**Elastic constant C11, formation energy, transverse speed of sound and Poisson's ratio across crystals that contain selenium**

This page collects the calculated elastic constant C11, formation energy, transverse speed of sound and Poisson's ratio of 10 crystals that contain selenium, obtained with PET-MAD-S 1.6 in UPET 0.3.1.

| crystal | structure | C11 (GPa) | formation energy (eV/atom) | transverse speed of sound (km/s) | Poisson's ratio |
|---|---|---|---|---|---|
| Hg4Te3Se | I-42m | 47.78 | -0.22 | 1.240 | 0.3653 |
| Hg2SeS | R-3m | 89.29 | -0.09 | 1.272 | 0.3915 |
| CdHgSeS | P3m1 | 73.08 | -0.52 | 1.512 | 0.3719 |
| Cd2HgSeS2 | I-4m2 | 78.58 | -0.60 | 1.527 | 0.3823 |
| In2TeSe | P4/mmm | 64.04 | -0.16 | 1.727 | 0.3130 |
| Ge8Sn4Te8SeS3 | P3m1 | 76.00 | -0.16 | 1.891 | 0.2145 |
| Mg2Zn2HgSe5 | I-4m2 | 85.05 | -0.98 | 2.017 | 0.3259 |
| Ba2CdSe2F2 | P-4m2 | 89.82 | -2.73 | 2.131 | 0.2702 |
| MgZn2CdSe2S2 | P-42m | 78.40 | -1.05 | 2.341 | 0.3247 |
| Mg6TeSeS4 | P3m1 | 78.13 | -1.51 | 2.672 | 0.3346 |

Of all entries, Hg2SeS has the highest formation energy (-0.09 eV/atom) and Ba2CdSe2F2 the lowest formation energy (-2.73 eV/atom). A higher transverse speed of sound tends to go with a lower formation energy. Ge8Sn4Te8SeS3 goes against this: its transverse speed of sound is higher than that of CdHgSeS (1.891 km/s against 1.512 km/s), yet its formation energy is higher (-0.16 eV/atom against -0.52 eV/atom). Mean formation energy: -1.23 eV/atom for the 4 crystals that contain cadmium, -0.52 eV/atom for the others.